Table of density of states near the Fermi level and substitution energy for scandium-doped crystals

The table below lists the density of states near the Fermi level and substitution energy of 14 scandium-doped crystals. I calculated all values with PBEsol in the unnamed code.

```
crystal    crystal structure                             defect  DOS within 0.4 eV of the Fermi level (states/eV per atom)  substitution energy (eV)
YAlRu3Si               P-6m2         Sc-doped, cell of 36 atoms                                                        0.9                      0.69
TaMo                    Cmmm         Sc-doped, cell of 32 atoms                                                        0.8                      1.13
Zr3CN                    R-3         Sc-doped, cell of 30 atoms                                                        0.6                      0.32
TiSi                    Cmmm         Sc-doped, cell of 32 atoms                                                        0.6                      0.27
Hf5GaSn3            P6_3/mcm         Sc-doped, cell of 36 atoms                                                        0.6                     -0.15
Ti2NbSi2              P4/mbm         Sc-doped, cell of 30 atoms                                                        0.5                      0.44
AlNi               CsCl type         Sc-doped, cell of 32 atoms                                                        0.5                      2.33
ZrCoF6                 Fm-3m         Sc-doped, cell of 32 atoms                                                        0.5                      0.47
Hf2TiVSi4                 Pm         Sc-doped, cell of 32 atoms                                                        0.4                     -1.14
NbWS4                      –  Sc-doped, sheet, cell of 36 atoms                                                        0.4                      0.42
TiTaSi4                 Amm2         Sc-doped, cell of 30 atoms                                                        0.4                     -0.04
V3CrO8                  Cmmm         Sc-doped, cell of 24 atoms                                                        0.3                     -2.15
TaW2Si6                 C2/m         Sc-doped, cell of 45 atoms                                                        0.2                      0.67
YB4                   P4/mbm         Sc-doped, cell of 40 atoms                                                        0.1                      0.76
```

The highest substitution energy in the table belongs to Sc-doped AlNi, at 2.33 eV, and the lowest to Sc-doped V3CrO8, at -2.15 eV. There is no clear tendency linking the substitution energies and the densities of states near the Fermi level of these crystals.

Each defect is neutral, and its energy is taken relative to the pure elements with which atoms are exchanged.